### Point defects in crystals that contain oxygen: change in volume per atom and maximum atomic spin moment

The table lists the change in volume per atom and maximum atomic spin moment of 11 point defects in crystals that contain oxygen, which we calculate with r2SCAN in the unnamed code.

\begin{tabular}{lrrrr}
\hline
crystal & crystal structure & defect & change in volume (\%) & max. spin moment of an atom (μB) \\
\hline
Y2O3 & Ia-3 & Pb-doped, cell of 40 atoms & 0.8 & 0.2 \\
Al2O3 & R-3c & Ag-doped, cell of 70 atoms & 1.6 & 0.8 \\
SiO2 & P3\_221 & 8.33\% Au & 3.7 & 0.3 \\
Ba2LaRuO6 & P-1 & Se-doped, cell of 40 atoms & 3.6 & 1.8 \\
MgZnO2 & P3m1 & N-doped, cell of 36 atoms & 0.5 & 0.5 \\
YNbO4 & C2/c & 6.25\% N & 0.6 & 0.6 \\
Li2MnO3 & C2/m & P-doped, cell of 36 atoms & 5.5 & 2.5 \\
YAlO3 & R32 & Mg-doped, cell of 40 atoms & 1.3 & 0.1 \\
Ge2N2O & Cmc2\_1 & In-doped, cell of 40 atoms & 2.4 & 0.3 \\
LaNiO3 & R-3c & Hf-doped, cell of 40 atoms & 0.0 & 1.3 \\
ZrO2 & I4\_1/amd & P-doped, cell of 30 atoms & 2.8 & 0.4 \\
\hline
\end{tabular}

The change in volume per atom ranges from 0.0 % for Hf-doped LaNiO3 to 5.5 % for P-doped Li2MnO3. We find no clear connection between the maximum atomic spin moment and the change in volume per atom of these crystals. Crystals that contain yttrium, 3 in number, reach a mean change in volume per atom of 0.9 %, while the others reach 2.5 %.